We consider 11 crystals of space group I4/m. Their volume per atom and density were computed in the unnamed plane-wave code at the PBE level and are listed below. The mean atomic mass is not a result of the calculations. It follows directly from the formula.

| crystal | volume per atom (Å³) | density (g/cm³) | mean atomic mass (u) |
|---|---|---|---|
| Ir4Ru | 14.3 | 20.1 | 174.0 |
| Ta4Ge | 17.9 | 14.8 | 159.3 |
| Hf5H2 | 17.0 | 12.5 | 127.8 |
| CuSn4 | 24.6 | 7.3 | 107.7 |
| Cd2Se5 | 27.7 | 5.3 | 88.5 |
| Fe4Pt | 12.7 | 10.9 | 83.7 |
| Ni4Cu | 11.1 | 8.9 | 59.7 |
| Ti4Mo | 16.9 | 5.7 | 57.5 |
| Si4Ge | 16.0 | 3.8 | 37.0 |
| Al4Cu | 15.4 | 3.7 | 34.3 |
| Al4Ni | 14.7 | 3.8 | 33.3 |

Crystals with a higher density tend to have a higher mean atomic mass as well. The rule is not strict. Not every pair follows this. Fe4Pt has a density of 10.9 g/cm³, and CuSn4 one of 7.3 g/cm³. The mean atomic mass of Fe4Pt is lower, however, at 83.7 u compared with 107.7 u.

The atoms of CuSn4 are heavier than those of Fe4Pt. Even so, CuSn4 is less dense. Each atom takes up more room, with 24.6 Å³ against 12.7 Å³. This fully accounts for the difference. The density reaches its maximum for Ir4Ru and its minimum for Al4Cu. The two values are 20.1 g/cm³ and 3.7 g/cm³.